The density of states near the Fermi level and formation energy of 14 crystals that contain nitrogen are given in the table. All of them were obtained from calculations with PBE in SIESTA 5.4.2.

\begin{tabular}{lrrr}
\hline
crystal & structure & DOS within 0.2 eV of the Fermi level (states/eV per atom) & formation energy (eV/atom) \\
\hline
TaN & P6\_3/mmc & 0.22 & -1.2447 \\
TiMoN & I-4m2 & 0.57 & -0.9701 \\
Hf2TiMoN4 & R3m & 0.46 & -1.4966 \\
Nb2WCN2 & P-6m2 & 0.28 & -0.7697 \\
NbCrW3N5 & P3m1 & 0.58 & -0.5520 \\
Nb4N5 & I4/m & 0.22 & -1.2760 \\
RuMoN2 & R-3m & 0.73 & 0.1403 \\
Ta2Nb3N5 & R-3m & 0.46 & -1.1218 \\
AuGeN & P6\_3mc & 0.15 & 0.3074 \\
Nb4AlN5 & C2/m & 0.34 & -1.2310 \\
Ti2Ta2CN3 & Pmm2 & 0.40 & -1.4167 \\
TaNb2CN2 & P-6m2 & 0.41 & -1.0193 \\
MgGeSbN & P3m1 & 0.05 & -0.1725 \\
HfTa2NbN4 & P3m1 & 0.41 & -1.0527 \\
\hline
\end{tabular}

The density of states near the Fermi level does not follow the formation energy in any obvious way in this set. The 3 crystals that contain molybdenum have a mean density of states near the Fermi level of 0.59 states/eV per atom, the others one of 0.32 states/eV per atom. Of the crystals in the table, RuMoN2 has the highest density of states near the Fermi level (0.73 states/eV per atom) and MgGeSbN the lowest density of states near the Fermi level (0.05 states/eV per atom).